## Computed band gap and elastic constant C12 for crystals of space group R-3c that contain oxygen

This table covers 11 crystals of space group R-3c that contain oxygen. For each crystal it gives the band gap and elastic constant C12. The values come from calculations with PBEsol in VASP.

| crystal | band gap (eV) | C12 (GPa) |
|---|---|---|
| CaCO3 | 5.0 | 64.80 |
| ScBO3 | 4.2 | 136.88 |
| GaBO3 | 4.2 | 160.37 |
| NaNO3 | 3.0 | 22.47 |
| Sr3LiAsO6 | 3.0 | 82.28 |
| MgGeO3 | 2.5 | 103.77 |
| ZnSiO3 | 2.4 | 133.53 |
| AgNO3 | 1.5 | 49.56 |
| CdGeO3 | 1.1 | 157.11 |
| NbCuO3 | 0.3 | 209.00 |
| LiWO3 | 0.0 | 53.76 |

There is no clear link between the elastic constant C12 and the band gap in this set.